This table lists the lattice parameter c and density of 9 crystals of the NiAs type. The values were calculated with SevenNet-l3i5 in SevenNet 0.13.0.

| crystal | c (Å) | density (g/cm³) |
|---|---|---|
| NaSb | 5.583 | 4.1 |
| MgTe | 6.919 | 4.7 |
| SiSn | 6.956 | 5.3 |
| NiS | 5.202 | 5.7 |
| NiSi | 4.848 | 5.7 |
| GeSn | 6.983 | 6.3 |
| NiAs | 5.032 | 7.7 |
| IrPb | 5.669 | 15.3 |
| WN | 5.921 | 16.2 |

Knowing the lattice parameter c of a crystal in this table does not help much to guess its density. WN has a density of 16.2 g/cm³. This is the highest density in the table. NaSb has the lowest density, at 4.1 g/cm³.